**Calculated values of minimum direct gap, ionisation energy and electron affinity across films with (11-20) faces**

For 8 films with (11-20) faces, the minimum direct gap, ionisation energy and electron affinity were calculated with PBE using GPAW, and the results are collected in the table below. The crystal structures were relaxed beforehand with PBEsol.

<table>
<tr><th>crystal</th><th>crystal structure</th><th>film</th><th>minimum direct gap (eV)</th><th>ionisation energy (eV)</th><th>electron affinity (eV)</th></tr>
<tr><td>HgSnN2(11-20)</td><td>R3m</td><td>7.1 Å</td><td>0.515</td><td>5.2</td><td>4.83</td></tr>
<tr><td>B2SbAs(11-20)</td><td>R3m</td><td>8.9 Å</td><td>0.544</td><td>4.9</td><td>4.60</td></tr>
<tr><td>Ga2InSb2As(11-20)</td><td>P3m1</td><td>8.6 Å</td><td>0.911</td><td>4.5</td><td>3.74</td></tr>
<tr><td>Mg3P2(11-20)</td><td>P-3m1</td><td>12.4 Å</td><td>0.975</td><td>4.3</td><td>3.32</td></tr>
<tr><td>Cd2TeSe(11-20)</td><td>P3m1</td><td>8.9 Å</td><td>1.564</td><td>5.6</td><td>3.99</td></tr>
<tr><td>MgZn3O4(11-20)</td><td>P3m1</td><td>6.5 Å</td><td>1.829</td><td>5.9</td><td>4.13</td></tr>
<tr><td>MgZn2Te3(11-20)</td><td>P3m1</td><td>4.4 Å</td><td>2.718</td><td>5.5</td><td>2.79</td></tr>
<tr><td>Al3GaO6(11-20)</td><td>R-3</td><td>4.8 Å</td><td>3.014</td><td>6.9</td><td>3.93</td></tr>
</table>

- As a rule, though not in every case, the minimum direct gap is larger where the ionisation energy is higher.
- For HgSnN2(11-20) and Mg3P2(11-20) the pattern is reversed: HgSnN2(11-20) has the higher ionisation energy (5.2 eV vs 4.3 eV) but the smaller minimum direct gap (0.515 eV vs 0.975 eV).
- Although the ionisation energy of Cd2TeSe(11-20) (5.6 eV) is close to that of MgZn2Te3(11-20) (5.5 eV), their minimum direct gap differs markedly: 1.564 eV against 2.718 eV.
- Al3GaO6(11-20) tops the table for minimum direct gap with 3.014 eV, while HgSnN2(11-20) comes last with 0.515 eV.